In VASP, with N12, the Poisson's ratio and elastic constant C12 were calculated for 10 crystals that contain oxygen, and the table reports the results.

```
crystal,Poisson's ratio,C12 (GPa)
K2O (rutile),0.348,20.88
PbO (rock salt),0.325,61.47
LuAuO2 (P6_3/mmc),0.379,66.09
Rb2KNb3O9 (P3m1),0.358,66.81
Rb2KTaNb2O9 (P3m1),0.373,75.26
BaSrTi2O6 (R3m),0.307,83.09
Mg2ZnCdO4 (R-3m),0.291,105.57
BaGeO3 (cubic perovskite),0.207,108.30
BaTiO3 (cubic perovskite),0.235,111.85
BeO (rock salt),0.202,199.19
```

The elastic constant C12 and the Poisson's ratio tend to move in opposite directions: crystals with a higher elastic constant C12 mostly show a lower Poisson's ratio. An exception is Rb2KTaNb2O9 against PbO: Rb2KTaNb2O9 has the higher elastic constant C12 of the two (75.26 GPa against 61.47 GPa), yet its Poisson's ratio of 0.373 is higher than that of PbO (0.325). Also at odds with the tendency are LuAuO2 and K2O. With 66.09 GPa against 20.88 GPa, LuAuO2 has the higher elastic constant C12, while its Poisson's ratio is higher (0.379 compared with 0.348 for K2O).